# Table of mean nearest-neighbour distance, minimum direct gap and effective hole mass for sheets that contain tellurium

The table lists mean nearest-neighbour distance, minimum direct gap and effective hole mass for 9 sheets that contain tellurium, calculated with LDA in GPAW 26.7.0.

| crystal | form | mean nearest-neighbour distance (Å) | minimum direct gap (eV) | hole mass (mₑ) |
|---|---|---|---|---|
| Ga4TeSe2S | single layer | 2.416 | 1.561 | 0.218 |
| W2TeS3 | single layer | 2.430 | 1.674 | 0.513 |
| Ga2TeSe | single layer | 2.476 | 1.250 | 0.179 |
| GaTe | 2 layers | 2.523 | 1.344 | 1.168 |
| In4TeSe2S | single layer | 2.591 | 1.449 | 0.252 |
| Sn2TeSe | single layer | 2.770 | 0.482 | 0.072 |
| Sc2SnTe4 | single layer | 2.894 | 0.818 | 0.359 |
| Bi2TeSe2 | single layer | 2.903 | 1.260 | 0.659 |
| ScSnSbTe4 | single layer | 2.940 | 0.527 | 0.146 |

No crystal in the table exceeds W2TeS3 in minimum direct gap (1.674 eV), and none falls below Sn2TeSe (0.482 eV). In this table, a larger minimum direct gap usually comes with a smaller mean nearest-neighbour distance. An exception: In4TeSe2S has a larger minimum direct gap than Ga2TeSe (1.449 eV against 1.250 eV), yet its mean nearest-neighbour distance is larger (2.591 Å against 2.476 Å). If the table is split, the 3 crystals that contain tin come to a mean minimum direct gap of 0.609 eV, the rest to 1.423 eV.